Computed mean nearest-neighbour distance and surface energy of films with (111) faces

For 10 films with (111) faces, PET-MAD-S 1.6 calculations in UPET 0.3.1 yield the mean nearest-neighbour distance and surface energy shown in the table.

```
crystal     crystal structure    film  mean nearest-neighbour distance (Å)  surface energy (J/m²)
Cu2O(111)               Pn-3m   9.8 Å                                 1.83                   0.98
Cr(111)                   bcc   4.1 Å                                 2.17                   3.79
Fe(111)                   fcc   9.8 Å                                 2.34                   2.90
Ni3Si(111)         Cu3Au type   8.1 Å                                 2.41                   2.14
W(111)                    bcc   3.6 Å                                 2.48                   3.81
Li2Se(111)       antifluorite  13.7 Å                                 2.57                   0.35
Cu3Au(111)         Cu3Au type   6.5 Å                                 2.58                   1.35
Ir(111)                   fcc   8.9 Å                                 2.68                   2.46
TiZn3(111)         Cu3Au type   6.7 Å                                 2.69                   1.64
HgPt3(111)         Cu3Au type   9.3 Å                                 2.79                   1.15
```

The surface energy ranges from 0.35 J/m² for Li2Se(111) up to 3.81 J/m² for W(111). In this set the mean nearest-neighbour distance does not follow the surface energy in any clear way.